**Crystals that contain barium: Debye temperature and static permittivity**

Consider 7 crystals that contain barium. For each of them, Debye temperature and static permittivity were calculated with PBEsol, using VASP 6.6.1, and the results are collected in the table.

| crystal | structure | elastic Debye temperature (K) | static relative permittivity |
|---|---|---|---|
| Ba2ZrPbO6 | Fm-3m | 438.96 | 49 |
| BaTi2SnO6 | Pmm2 | 407.53 | 44 |
| BaO2 | I4/mmm | 344.71 | 16 |
| BaSr2Cl6 | P-6 | 245.31 | 12 |
| BaPbF6 | R-3m | 241.56 | 12 |
| Ba2BrClF2 | P2_1/m | 230.62 | 9 |
| BaHgO2 | R-3m | 155.86 | 8 |

Next, set Debye temperature against static permittivity. On the whole, the crystals with a higher Debye temperature are those with a higher static permittivity. Reading down the column, Ba2ZrPbO6 has the highest Debye temperature, 438.96 K, and BaHgO2 the lowest, 155.86 K.